Calculated minimum optical phonon frequency, maximum zone-centre phonon frequency without LO shift, formation energy and band gap for crystals that contain caesium

The table below lists the minimum optical phonon frequency, maximum zone-centre phonon frequency without LO shift, formation energy and band gap of 10 crystals that contain caesium, all calculated with PBEsol in VASP.

| crystal | structure | min. optical phonon at Γ (cm⁻¹) | max. phonon at Γ, no LO shift (cm⁻¹) | formation energy (eV/atom) | band gap (eV) |
|---|---|---|---|---|---|
| CsNa3S2 | C2/m | 22 | 262 | -1.0176 | 1.941 |
| Cs3I2Br | P4/mmm | 25 | 88 | -1.7615 | 3.776 |
| Cs2HgO2 | I4/mmm | 47 | 609 | -1.0911 | 2.133 |
| CsRe2P2 | I4/mmm | 64 | 404 | -0.2359 | 0.000 |
| Cs2Rb2Br2O | I4/mmm | -27 | 232 | -1.4848 | 0.344 |
| Cs2K3NaTeO2 | P-4m2 | -38 | 415 | -1.0188 | 0.205 |
| CsLiTa2O6 | P4/mmm | -210 | 846 | -2.5635 | 1.944 |
| CsMoH3 | cubic perovskite | 124 | 757 | 0.4521 | 0.000 |
| CsInS2 | R-3m | 56 | 277 | -0.8962 | 1.897 |
| Cs2GeI6 | Fm-3m | 18 | 162 | -1.0110 | 0.000 |

In most rows, the formation energy is higher when the minimum optical phonon frequency is higher. This is a tendency rather than a strict rule. Compare Cs3I2Br and Cs2K3NaTeO2. Cs3I2Br has the higher minimum optical phonon frequency, 25 cm⁻¹ against -38 cm⁻¹. But its formation energy, -1.7615 eV/atom, is lower than the -1.0188 eV/atom of Cs2K3NaTeO2. The 4 crystals that contain oxygen have a mean minimum optical phonon frequency of -57 cm⁻¹. For the others, the mean is 52 cm⁻¹. Of all the crystals listed, CsMoH3 has the highest minimum optical phonon frequency, 124 cm⁻¹, while CsLiTa2O6 has the lowest, -210 cm⁻¹. Before going on, check the phonon frequencies for negative values. A negative value here means the frequency is imaginary, and that in turn means the structure is not stable in this form.